Ionisation energy, minimum direct gap and electron affinity for a set of films that contain nitrogen

The table lists ionisation energy, minimum direct gap and electron affinity for 14 films that contain nitrogen. All values were calculated with PBE0@PBE in GPAW. The crystal structures had been relaxed with a different method, PBE, before these calculations.

\begin{tabular}{lrrrrr}
\hline
crystal & crystal structure & film & ionisation energy (eV) & minimum direct gap (eV) & electron affinity (eV) \\
\hline
AlGa2P2N(010) & Cm & 3.7 Å & 6.750 & 4.16 & 2.9 \\
Li2SnN2(10-11) & P-3m1 & 7.6 Å & 4.875 & 2.86 & 2.2 \\
ZnSiN2(11-20) & P3m1 & 9.2 Å & 6.549 & 3.18 & 3.4 \\
InAlN2(110) & I-42d & 5.0 Å & 6.259 & 2.48 & 3.9 \\
Ta3N5(001) & Cmcm & 10.3 Å & 5.843 & 3.22 & 2.8 \\
AlBN2(11-20) & P3m1 & 7.2 Å & 6.200 & 4.39 & 1.8 \\
Al5GaN6(10-10) & P31m & 9.4 Å & 7.145 & 4.74 & 2.4 \\
AlN(110) & zinc blende & 6.2 Å & 7.072 & 4.64 & 2.6 \\
GaN(110) & zinc blende & 9.6 Å & 7.028 & 3.31 & 3.7 \\
GaAlN2(010) & Cm & 6.3 Å & 7.148 & 4.21 & 2.9 \\
AlGa5N6(10-10) & P31m & 4.8 Å & 6.785 & 3.25 & 3.5 \\
CsLaNF(11-20) & R3m & 3.9 Å & 3.260 & 2.51 & 0.8 \\
Sr2NF(11-20) & R-3m & 7.6 Å & 3.472 & 2.14 & 1.4 \\
Li2HfN2(10-11) & P-3m1 & 7.5 Å & 4.466 & 2.88 & 1.7 \\
\hline
\end{tabular}

Where the ionisation energy is higher, the minimum direct gap is usually larger as well. Compare AlGa5N6(10-10) (ionisation energy 6.785 eV, minimum direct gap 3.25 eV) with AlBN2(11-20) (ionisation energy 6.200 eV, minimum direct gap 4.39 eV). AlGa5N6(10-10) has the higher ionisation energy, yet the smaller minimum direct gap. The 7 crystals that contain aluminium have a mean minimum direct gap of 3.98 eV, the others a mean of 2.87 eV. Similar ionisation energy does not imply similar minimum direct gap, as shown by AlN(110) (7.072 eV, 4.64 eV) and GaN(110) (7.028 eV, 3.31 eV). The largest minimum direct gap is found for Al5GaN6(10-10) (4.74 eV), the smallest for Sr2NF(11-20) (2.14 eV).